## Crystals that contain lutetium, minimum optical phonon frequency, mean nearest-neighbour distance, density and formation energy

Calculated with SevenNet-0 in SevenNet, the minimum optical phonon frequency, mean nearest-neighbour distance, density and formation energy of 10 crystals that contain lutetium are listed here.

```
crystal     structure  min. optical phonon at Γ (cm⁻¹)  mean nearest-neighbour distance (Å)  density (g/cm³)  formation energy (eV/atom)
LuAlO3         I4/mcm                             -197                               1.9562              8.3                     -3.3021
PrLuSn6        P4/mmm                               12                               3.3033              8.0                     -0.4435
LaLuSn6        P4/mmm                               12                               3.3088              8.0                     -0.4791
LaLu2YO6          R32                             -169                               2.2037              7.7                     -3.5242
Lu3ScS4         Pm-3m                               70                               2.6745              7.6                     -1.8902
LaLuAl2O6         R32                             -128                               1.9908              7.2                     -3.3164
LuAlIn2O6      P4/mmm                             -279                               2.0732              6.7                     -1.7215
Ca2LuTaO6      P4/mmm                             -192                               2.1548              6.3                     -3.0224
LaLuSc2O6      P4/mmm                             -211                               2.1737              6.3                     -3.1725
BaLuAl4Ge4       P2/m                               23                               2.6594              5.1                     -0.3645
```

- A larger mean nearest-neighbour distance tends to go with a higher minimum optical phonon frequency, though not without exceptions.
- The tendency fails for LaLuSc2O6 and LaLuAl2O6: mean nearest-neighbour distance 2.1737 Å against 1.9908 Å, minimum optical phonon frequency -211 cm⁻¹ against -128 cm⁻¹. The crystal with the larger mean nearest-neighbour distance, LaLuSc2O6, has the lower minimum optical phonon frequency.
- The minimum optical phonon frequency is highest for Lu3ScS4 and lowest for LuAlIn2O6.

Phonon frequencies below zero in the table are imaginary ones. Their presence means the structure does not hold in this form.